# Results for maximum zone-centre phonon frequency without LO shift and mean nearest-neighbour distance of crystals with the rock-salt structure

The following table gives the calculated maximum zone-centre phonon frequency without LO shift and mean nearest-neighbour distance of 8 crystals with the rock-salt structure. The calculations were carried out with r2SCAN+D3(BJ) in VASP 6.6.1.

```
crystal,"max. phonon at Γ, no LO shift (cm⁻¹)",mean nearest-neighbour distance (Å)
KI,109,3.509
CsCl,109,3.476
AgI,66,3.034
AgBr,92,2.868
AgCl,129,2.749
KF,206,2.643
SnC,286,2.364
SiC,429,2.005
```

The largest mean nearest-neighbour distance in the table is found for KI (3.509 Å), and the smallest mean nearest-neighbour distance for SiC (2.005 Å). As a rule, though not without exceptions, the crystals with the larger mean nearest-neighbour distances are those with the lower maximum zone-centre phonon frequencies without LO shift. The tendency does not hold for KI and AgI. Here KI has the larger mean nearest-neighbour distance (3.509 Å, against 3.034 Å for AgI), but its maximum zone-centre phonon frequency without LO shift, 109 cm⁻¹, is higher than the 66 cm⁻¹ found for AgI. In the series AgCl 2.749 Å, AgBr 2.868 Å, AgI 3.034 Å, in which a single element is replaced by the next one down its group, the mean nearest-neighbour distance rises at each step.